### Energy above the bulk and layer spacing of sheets that contain antimony

Below are the energy above the bulk and layer spacing of 9 sheets that contain antimony, all calculated in VASP 6.6.1 at the PBE+D3(BJ) level.

```json
[
  {"crystal": "Sb4Te3Se2S", "form": "2 layers", "energy above the bulk (J/m²)": 0.5, "layer spacing (Å)": 9.67},
  {"crystal": "Al2SbAs", "form": "3 layers", "energy above the bulk (J/m²)": 0.5, "layer spacing (Å)": 5.60},
  {"crystal": "ScGeSbSe4", "form": "2 layers", "energy above the bulk (J/m²)": 0.4, "layer spacing (Å)": 12.79},
  {"crystal": "SbAsP2", "form": "4 layers", "energy above the bulk (J/m²)": 0.7, "layer spacing (Å)": 5.48},
  {"crystal": "AuSbS2", "form": "3 layers", "energy above the bulk (J/m²)": 0.7, "layer spacing (Å)": 3.65},
  {"crystal": "GaSbTe3", "form": "3 layers", "energy above the bulk (J/m²)": 0.5, "layer spacing (Å)": 9.76},
  {"crystal": "GaSb3Te4Se2", "form": "2 layers", "energy above the bulk (J/m²)": 0.5, "layer spacing (Å)": 9.72},
  {"crystal": "SbP", "form": "3 layers", "energy above the bulk (J/m²)": 0.8, "layer spacing (Å)": 5.28},
  {"crystal": "VSbC2", "form": "4 layers", "energy above the bulk (J/m²)": 0.5, "layer spacing (Å)": 6.90}
]
```

Crystals with a larger layer spacing mostly have a lower energy above the bulk. SbP goes against this: its layer spacing is larger than that of AuSbS2 (5.28 Å against 3.65 Å), yet its energy above the bulk is higher (0.8 J/m² against 0.7 J/m²).

ScGeSbSe4 has the largest layer spacing in the table, 12.79 Å, and AuSbS2 the smallest, 3.65 Å. For the 3 crystals that contain selenium, the layer spacing averages 10.73 Å. For the others it averages 6.11 Å.